The table below lists the minimum optical phonon frequency, mean nearest-neighbour distance and maximum zone-centre phonon frequency without LO shift of 10 crystals of space group Fm-3m, calculated with PET-OMat-S in UPET 0.3.1.

\begin{tabular}{lrrr}
\hline
crystal & min. optical phonon at Γ (cm⁻¹) & mean nearest-neighbour distance (Å) & max. phonon at Γ, no LO shift (cm⁻¹) \\
\hline
ThC12 & -791.18 & 1.525 & 977.1 \\
Y2AlBiO6 & -325.14 & 2.097 & 815.8 \\
CaWPb2O6 & -181.72 & 2.183 & 825.9 \\
VWCl2F6 & 41.74 & 2.189 & 722.5 \\
AlNi3 & 185.75 & 2.448 & 322.1 \\
Fe3Sn & 163.35 & 2.602 & 240.6 \\
Fe3Pb & 137.03 & 2.666 & 204.7 \\
Rb2TaCl6 & 24.85 & 2.695 & 325.6 \\
AlAg7 & 37.03 & 2.913 & 178.7 \\
Hf3Sn & 86.24 & 3.040 & 148.2 \\
\hline
\end{tabular}

On the whole, the minimum optical phonon frequency is lower where the maximum zone-centre phonon frequency without LO shift is higher. Compare AlNi3 with AlAg7: AlNi3 has the higher maximum zone-centre phonon frequency without LO shift (322.1 cm⁻¹ against 178.7 cm⁻¹) but the higher minimum optical phonon frequency (185.75 cm⁻¹ against 37.03 cm⁻¹). Of the crystals in the table, AlNi3 has the highest minimum optical phonon frequency (185.75 cm⁻¹) and ThC12 the lowest minimum optical phonon frequency (-791.18 cm⁻¹).

The phonon table lists imaginary frequencies as negative numbers. If you find one, the structure as it stands is not stable.